Crystals of space group P-62m that contain cadmium: formation energy, lattice parameter c and density

Calculated formation energy, lattice parameter c and density for 7 crystals of space group P-62m that contain cadmium. Method: r2SCAN. Code: VASP 6.6.1.

| crystal | formation energy (eV/atom) | c (Å) | density (g/cm³) |
|---|---|---|---|
| ThCdIr | -0.68 | 4.053 | 13.24 |
| Hf5Cd | 0.04 | 5.083 | 12.74 |
| LaCdIr | -0.60 | 4.149 | 10.66 |
| MgCd5 | -0.03 | 5.514 | 7.58 |
| CaCdPb | -0.51 | 4.750 | 7.16 |
| CaCdGe | -0.57 | 4.475 | 5.41 |
| Mg5Cd | -0.04 | 5.085 | 2.99 |

The lattice parameter c of MgCd5 is the largest here, 5.514 Å. That of ThCdIr is the smallest, 4.053 Å. Formation energy and lattice parameter c tend to rise together here. There are exceptions. Hf5Cd is an exception with respect to MgCd5. Its formation energy is higher (0.04 eV/atom against -0.03 eV/atom), but its lattice parameter c is smaller (5.083 Å against 5.514 Å).